### The volume per atom, formation energy and density of crystals that contain germanium

None of the numbers below were measured. The volume per atom, formation energy and density of these 10 crystals that contain germanium were calculated with PBE in VASP. The mean atomic mass is simply worked out from the formula, not calculated like the other properties.

| crystal | structure | volume per atom (Å³) | formation energy (eV/atom) | density (g/cm³) | mean atomic mass (u) |
|---|---|---|---|---|---|
| SiGe4Pb3 | P3m1 | 28.6 | 0.221 | 6.823 | 118 |
| SiGeSn | Cm | 26.3 | 0.076 | 4.613 | 73 |
| GaGeBiSe4 | I-4m2 | 25.5 | -0.196 | 6.216 | 95 |
| Ge5SeS4 | Immm | 20.6 | -0.198 | 4.598 | 57 |
| Si7Ge2Sn3C2 | Cm | 20.3 | 0.318 | 4.218 | 52 |
| Ru4Ge3Pb | R3 | 15.9 | 0.014 | 10.825 | 104 |
| Nb2VSi5Ge | I4mm | 14.5 | -0.383 | 5.725 | 50 |
| NiPdSiGe | P2_1 | 14.5 | -0.407 | 7.619 | 66 |
| VW2Si5Ge | Cm | 13.7 | -0.300 | 8.507 | 70 |
| HfSi2GeO8 | Pm | 9.6 | -2.485 | 6.281 | 36 |

Of all the crystals here, SiGe4Pb3 has the largest volume per atom (28.6 Å³) and HfSi2GeO8 the smallest (9.6 Å³). Look down the table and a trend appears: crystals whose formation energy is higher usually have a volume per atom that is larger. Si7Ge2Sn3C2 and SiGeSn go against this trend. Si7Ge2Sn3C2 has the higher formation energy (0.318 eV/atom against 0.076 eV/atom), yet its volume per atom is smaller, at 20.3 Å³ against 26.3 Å³.